Listed below are the distance to the site's neighbours and density of states near the Fermi level of 13 point defects in crystals that contain indium. All values were calculated with PBE in VASP 6.6.1.

```
crystal	crystal structure	defect	mean distance to neighbours (Å)	DOS within 0.4 eV of the Fermi level (states/eV per atom)
Nb6AlIn	Pm-3	8.33% Ta	3.0505	1.263
In	P6_3/mmc	2.78% Sn	3.3851	0.475
LaIn3	Cu3Au type	4.17% Sb	3.4111	0.455
Ga2In3Te3Se2	C2/m	16.7% Br	3.1858	0.441
GaIn2Te3	P-3m1	25% Sn	3.1698	0.426
InHg	R-3m	6.25% Zn	3.0396	0.391
AlInTe2S	–	7.14% I, sheet	3.1634	0.267
In4SbP2N	Pmm2	6.25% Sn	2.2640	0.185
Ga2InSb2P	P3m1	Sn-doped, cell of 24 atoms	2.6659	0.163
GaInAsN	R3m	Hg-doped, cell of 28 atoms	2.4575	0.131
In2SbP	R3m	14.3% S	2.7572	0.121
In5Sb4As	R3m	8.33% Te	2.9807	0.118
Ga2InBP4	P3m1	Cd-doped, cell of 32 atoms	2.4915	0.083
```

The density of states near the Fermi level ranges from 0.083 states/eV per atom for Cd-doped Ga2InBP4 to 1.263 states/eV per atom for Nb6AlIn with 8.33% Ta. Where the density of states near the Fermi level is higher, the distance to the site's neighbours is mostly larger as well. Compared with In5Sb4As with 8.33% Te, In4SbP2N with 6.25% Sn has the higher density of states near the Fermi level (0.185 states/eV per atom against 0.118 states/eV per atom), yet its distance to the site's neighbours is smaller, at 2.2640 Å against 2.9807 Å. Averaged over the 4 crystals that contain phosphorus, the density of states near the Fermi level is 0.138 states/eV per atom. The remaining crystals average 0.441 states/eV per atom.